Table: density, c-axis lattice thermal conductivity at 300 K and volume per atom of crystals that contain selenium

This table collects calculated density, c-axis lattice thermal conductivity at 300 K and volume per atom for 15 crystals that contain selenium. The calculations used PBEsol and were carried out in GPAW.

```
crystal   structure  density (g/cm³)  c-axis lattice thermal conductivity at 300 K (W/(m K))  volume per atom (Å³)
CsYSe2         R-3m            5.051                                                       2                  31.2
MgCdSe2       P-4m2            4.524                                                       6                  27.0
AlPSe4          I-4            4.068                                                       3                  25.4
SiSe2         I-42d            4.058                                                       5                  25.4
MgGa2Se4      I-42m            4.583                                                       4                  24.8
MgAl2Se4      I-42m            3.779                                                       5                  24.7
ZnSe       wurtzite            5.368                                                      16                  22.3
ZnBeTeSe       P3m1            5.230                                                      18                  22.3
GeSe            R3m            5.781                                                       3                  21.8
Be4Te3Se      P-4m2            4.979                                                      36                  20.8
BeCdSeS        P3m1            4.705                                                      10                  20.5
ZnBeSe2       P-4m2            4.932                                                      19                  19.6
Be2TeSe       P-4m2            4.789                                                      45                  19.5
Li4SeS         R-3m            2.319                                                       7                  16.6
Be2SeS        I-42d            3.442                                                      63                  15.6
```

Of the crystals in the table, Be2SeS has the highest c-axis lattice thermal conductivity at 300 K, at 63 W/(m K), and CsYSe2 has the lowest c-axis lattice thermal conductivity at 300 K, at 2 W/(m K). As a rule, the c-axis lattice thermal conductivity at 300 K falls as the volume per atom rises, although individual crystals deviate. The tendency does not hold for MgCdSe2 and GeSe. Although MgCdSe2 has a larger volume per atom (27.0 Å³ against 21.8 Å³), its c-axis lattice thermal conductivity at 300 K is higher (6 W/(m K) against 3 W/(m K)).